**Calculated values of band gap, formation energy, lattice parameter c and density of states near the Fermi level for crystals of space group R3**

We calculated the band gap, formation energy, lattice parameter c and density of states near the Fermi level of 6 crystals of space group R3 with AM05, running SIESTA 5.4.2, and the values are set out in the table below.

```
crystal    band gap (eV)  formation energy (eV/atom)   c (Å)  DOS within 0.2 eV of the Fermi level (states/eV per atom)
FeRuBi2O6            0.0                     -1.0528  13.197                                                      0.664
Ti2RuBiO6            0.0                     -1.9609  13.225                                                      0.335
Al2RuBiO6            0.0                     -1.8437  13.423                                                      0.446
Fe2RuBiO6            0.0                     -1.0663  13.984                                                      0.531
Ti2FeRuO6            0.0                     -2.1100  14.328                                                      0.551
Sc2RuBiO6            0.0                     -2.1973  14.563                                                      0.459
```

The formation energy ranged from -2.1973 eV/atom for Sc2RuBiO6 to -1.0528 eV/atom for FeRuBi2O6. As a tendency, the lattice parameter c decreased across the table as the formation energy increased. One exception was Fe2RuBiO6: its formation energy was higher than that of Ti2RuBiO6 (-1.0663 eV/atom against -1.9609 eV/atom), yet its lattice parameter c, 13.984 Å, was larger than the 13.225 Å of Ti2RuBiO6.